Band gap, formation energy and density in a set of crystals of 5 elements

For 12 crystals of 5 elements, the band gap, formation energy and density given below were calculated with PBEsol using GPAW.

| crystal | band gap (eV) | formation energy (eV/atom) | density (g/cm³) |
|---|---|---|---|
| Y2GaRe4GeC2 (Amm2) | 0.00 | −0.283 | 11.4 |
| Y2Re4SiGeC2 (Amm2) | 0.00 | −0.401 | 11.2 |
| Co4PtRu2Si2Ge2 (P3m1) | 0.00 | −0.261 | 9.7 |
| Al5Ni2CuPtIr (Cm) | 0.00 | −0.617 | 8.4 |
| ZrHfSi2SeS (Imm2) | 0.00 | −1.207 | 7.0 |
| Cd2Hg2Te2SeS (Pmm2) | 0.00 | −0.319 | 6.8 |
| BaNaCeAsO6 (F-43m) | 1.75 | −2.361 | 5.8 |
| Li2HgSiTeSe3 (Cm) | 0.92 | −0.634 | 5.0 |
| ZnInCdCuS4 (I-4) | 0.52 | −0.624 | 4.7 |
| SrCa2Ga3Ge3H3 (R3) | 0.35 | −0.483 | 4.7 |
| NaLiZrMoO6 (R3) | 2.52 | −2.459 | 4.6 |
| ScAlGaInAs4 (Pm) | 0.60 | −0.392 | 4.5 |

A larger band gap tends to go with a lower formation energy in this table. The tendency does not hold for ScAlGaInAs4 and ZrHfSi2SeS. Although ScAlGaInAs4 has the larger band gap, 0.60 eV compared with 0.00 eV, its formation energy of −0.392 eV/atom is higher than the −1.207 eV/atom of ZrHfSi2SeS.

Among these crystals, NaLiZrMoO6 has the lowest formation energy, −2.459 eV/atom, while that of Co4PtRu2Si2Ge2 is highest, −0.261 eV/atom. Averaged over the 4 crystals that contain germanium, the formation energy is −0.357 eV/atom. For the remaining crystals the mean is −1.077 eV/atom.